# The band gaps of crystals that contain boron

Using GPAW 26.7.0 and the PBE0@PBE method, we computed the band gaps for 11 crystals that contain boron, and the table gathers them in one place. Before these calculations, each structure was relaxed with another method, PBE. Unlike the other columns, the mean atomic mass requires no calculation of the crystal. The formula alone fixes it.

| crystal | band gap (eV) | mean atomic mass (u) |
|---|---|---|
| BaBPF10 (P-62m) | 10.43 | 28 |
| Na2Li2B2O5 (P1) | 6.54 | 15 |
| GaBO3 (R-3c) | 6.33 | 26 |
| AlB7N8 (Cm) | 5.71 | 13 |
| Al6GaBP8 (P-42m) | 2.67 | 31 |
| BAs (zinc blende) | 2.49 | 43 |
| Al2GaBP4 (P3m1) | 2.18 | 32 |
| BP (R-3m) | 2.06 | 21 |
| B3SbAs2 (Imm2) | 2.05 | 51 |
| B3SbAsP (P3m1) | 1.79 | 43 |
| GaB3As4 (P-43m) | 1.75 | 50 |

Crystals with a larger band gap tend to have a lower mean atomic mass. Compare BaBPF10 and AlB7N8: the band gap is larger for BaBPF10 (10.43 eV, against 5.71 eV), while the mean atomic mass is higher (28 u, against 13 u).

Al6GaBP8 and BP also go against the trend. Although Al6GaBP8 has the larger band gap of the two (2.67 eV versus 2.06 eV), the mean atomic mass of Al6GaBP8 is higher: 31 u, compared with 21 u for BP. The band gap ranges from 1.75 eV for GaB3As4 up to 10.43 eV for BaBPF10.